Tabulated are calculated change in volume per atom, distance to the site's neighbours and substitution energy (rVV10, the unnamed code) for 16 point defects in crystals that contain selenium.

| crystal | crystal structure | defect | change in volume (%) | mean distance to neighbours (Å) | substitution energy (eV) |
|---|---|---|---|---|---|
| WMo3Te4Se4 | P3m1 | S-doped, cell of 36 atoms | -1.188 | 2.440 | -1.236 |
| VSe2 | CdI2 type | I-doped, cell of 27 atoms | 2.299 | 2.821 | -0.211 |
| Sb2Te2Se | R-3m | Pb-doped, cell of 35 atoms | 0.297 | 3.164 | -0.156 |
| GeSb2Te2Se2 | R3m | Zn-doped, cell of 28 atoms | -1.424 | 2.967 | -0.140 |
| PdPt5Se12 | C2/m | Br-doped, cell of 36 atoms | 0.665 | 2.777 | -0.081 |
| PdSe2 | Pa-3 | Br-doped, cell of 24 atoms | 0.383 | 2.812 | -0.043 |
| PdSeS | P2_1/c | Sb-doped, cell of 24 atoms | -1.675 | 2.593 | 0.037 |
| SbAsSe3 | Pnma | Sn-doped, cell of 40 atoms | -0.453 | 2.987 | 0.062 |
| Bi4Se3 | R-3m | Te-doped, cell of 28 atoms | 1.257 | 3.105 | 0.273 |
| NbWSeS3 | Cm | Te-doped, cell of 24 atoms | 1.520 | 2.794 | 0.853 |
| BiSbTeSe2 | R3m | P-doped, cell of 35 atoms | -1.185 | 3.070 | 1.217 |
| MoSeS | P-6m2 | As-doped, cell of 24 atoms | -0.311 | 2.589 | 1.462 |
| TaSe2 | R3m | Bi-doped, cell of 24 atoms | 1.180 | 3.015 | 1.671 |
| Nb2Sn2SeS7 | P3m1 | Bi-doped, cell of 36 atoms | 2.954 | 2.842 | 2.465 |
| Al3Ga5Se4S4 | P3m1 | Sb-doped, cell of 48 atoms | 1.681 | 2.619 | 2.760 |
| InSe | P-6m2 | B-doped, cell of 32 atoms | -1.259 | 2.259 | 4.253 |

Here the distance to the site's neighbours does not follow the change in volume per atom in any evident way. Crystals that contain tellurium (4 in total) average -0.875 % in change in volume per atom, the others 0.687 %. Similar change in volume per atom (-1.188 % for S-doped WMo3Te4Se4, -1.185 % for P-doped BiSbTeSe2) does not imply similar distance to the site's neighbours here: 2.440 Å against 3.070 Å. Energies are given for neutral defects, referenced to the pure elements for exchanged atoms.